Table contents: Fermi velocity and density of states near the Fermi level of 12 crystals that contain ruthenium, from LDA calculations performed with Quantum ESPRESSO 7.5. Crystal structures were relaxed beforehand with PBEsol. Mean atomic mass is determined by the formula and was not computed.

| crystal | structure | mean Fermi velocity (×10⁵ m/s) | mean atomic mass (u) | DOS within 0.2 eV of the Fermi level (states/eV per atom) |
|---|---|---|---|---|
| ZrRu | CsCl type | 6.87 | 96.1 | 0.3 |
| Al2CoRu | Heusler | 4.42 | 53.5 | 0.6 |
| Nb2CuRu | P4mm | 3.44 | 87.6 | 0.7 |
| MnRu | CsCl type | 4.62 | 78.0 | 0.7 |
| CuRuMo2 | P4mm | 2.59 | 89.1 | 1.0 |
| CoRhRu2 | Pmm2 | 3.42 | 91.0 | 1.2 |
| CoCuRu2 | Pmm2 | 2.53 | 81.2 | 1.2 |
| CoRu | R-3m | 4.08 | 80.0 | 1.4 |
| CoNi2Ru | P-6m2 | 2.52 | 69.3 | 1.4 |
| CoNiRu | I4mm | 2.99 | 72.9 | 1.4 |
| NiCu2Ru | P4/mmm | 2.07 | 71.7 | 1.4 |
| Co2NiRu | P4/mmm | 2.71 | 69.4 | 1.5 |

The Fermi velocity of ZrRu, 6.87 ×10⁵ m/s, is the maximum of the set. The minimum, 2.07 ×10⁵ m/s, belongs to NiCu2Ru. The data show a general trend of Fermi velocity falling with increasing density of states near the Fermi level. For CoRu and CuRuMo2 the trend does not hold: CoRu has the higher density of states near the Fermi level (1.4 states/eV per atom, 1.0 states/eV per atom for CuRuMo2), and its Fermi velocity of 4.08 ×10⁵ m/s is higher than the 2.59 ×10⁵ m/s of CuRuMo2. A further deviation occurs for CoNiRu and CoCuRu2. With density of states near the Fermi level values of 1.4 states/eV per atom and 1.2 states/eV per atom, CoNiRu has the higher density of states near the Fermi level, yet its Fermi velocity (2.99 ×10⁵ m/s) is higher than that of CoCuRu2 (2.53 ×10⁵ m/s). The Fermi velocity averages 2.57 ×10⁵ m/s over the 4 entries that contain nickel and 4.00 ×10⁵ m/s over all other entries.